The following table holds the minimum direct gap, electron affinity and ionisation energy of 9 single layers. Each value was obtained from a vdW-DF-C09 calculation in SIESTA 5.4.2.

| crystal | minimum direct gap (eV) | electron affinity (eV) | ionisation energy (eV) |
|---|---|---|---|
| MgI2 | 3.93 | 2.237 | 5.947 |
| CdI2 | 2.85 | 3.094 | 5.811 |
| GeS | 1.57 | 3.306 | 4.772 |
| GeTe | 0.92 | 3.452 | 4.245 |
| GeSe | 1.17 | 3.458 | 4.630 |
| MoTe2 | 1.12 | 3.880 | 5.005 |
| MoSe2 | 1.55 | 3.925 | 5.475 |
| PtSe2 | 1.50 | 4.512 | 5.819 |
| ZrNCl | 2.09 | 4.870 | 6.698 |

At 3.93 eV, the minimum direct gap of MgI2 is the largest in the table. At the other end stands GeTe, with 0.92 eV. The minimum direct gap broadly follows the ionisation energy. PtSe2 and GeS form an exception. The ionisation energy of PtSe2 (5.819 eV) is higher than that of GeS (4.772 eV). Even so, the minimum direct gap of PtSe2 (1.50 eV) is smaller than that of GeS (1.57 eV). For the 3 crystals that contain germanium, the mean minimum direct gap is 1.22 eV. It is 2.17 eV for all other crystals.